Calculations with r2SCAN+rVV10 in the unnamed code gave the ionisation energy, surface energy and band gap shown here. The set covers 8 films with (001) faces.

```
crystal      crystal structure    film  ionisation energy (eV)  surface energy (J/m²)  band gap (eV)
TiO2(001)             I4_1/amd  21.5 Å                     6.5                    1.5            1.7
MoPbO4(001)             I4_1/a   9.0 Å                     7.1                    0.5            2.7
PbS(001)             rock salt  12.1 Å                     4.6                    0.3            1.7
BaMoO4(001)             I4_1/a   9.5 Å                     7.2                    0.6            4.4
ZnMoO4(001)               P2/c   4.9 Å                     8.1                    0.8            3.7
NaMgF3(001)               Pnma   8.0 Å                     8.4                    0.9            6.7
CdO(001)             rock salt  18.8 Å                     5.0                    1.0            0.2
TaInO4(001)               P2/c   7.8 Å                     6.9                    1.8            3.2
```

Top of the range in surface energy: TaInO4(001), 1.8 J/m². Bottom: PbS(001), 0.3 J/m². Plotted against the band gap, the surface energy shows no clear pattern.